**A data brief on films that contain titanium: electron affinity, band gap and ionisation energy**

The table below gives the electron affinity, band gap and ionisation energy of 6 films that contain titanium, calculated with SCAN in VASP. Structural relaxation was done beforehand, with PBE.

```
crystal         crystal structure                    film  electron affinity (eV)  band gap (eV)  ionisation energy (eV)
TiSiO4(010)                  Cmmm                  15.9 Å                     6.6            1.3                   7.891
TiSnO4(100)                  Cmmm                  10.0 Å                     6.5            1.3                   7.853
TiO2(001)                    Pbcn                   9.9 Å                     4.5            2.9                   7.356
Rb2TiCl6(111)               Fm-3m                  11.8 Å                     4.5            2.5                   7.091
Ti2Ge3O10(001)                  –  7 Å, Ti at the surface                     3.8            1.9                   5.755
TiPtSi(110)          half-Heusler                  10.4 Å                     4.2            0.2                   4.386
```

The ionisation energy is highest for TiSiO4(010) and lowest for TiPtSi(110), with values of 7.891 eV and 4.386 eV. On the whole, the ionisation energy and the electron affinity rise together: a higher ionisation energy mostly goes with a larger electron affinity. For Ti2Ge3O10(001) and TiPtSi(110), the relation is reversed. The ionisation energy of Ti2Ge3O10(001) is higher (5.755 eV against 4.386 eV), but its electron affinity is smaller (3.8 eV against 4.2 eV).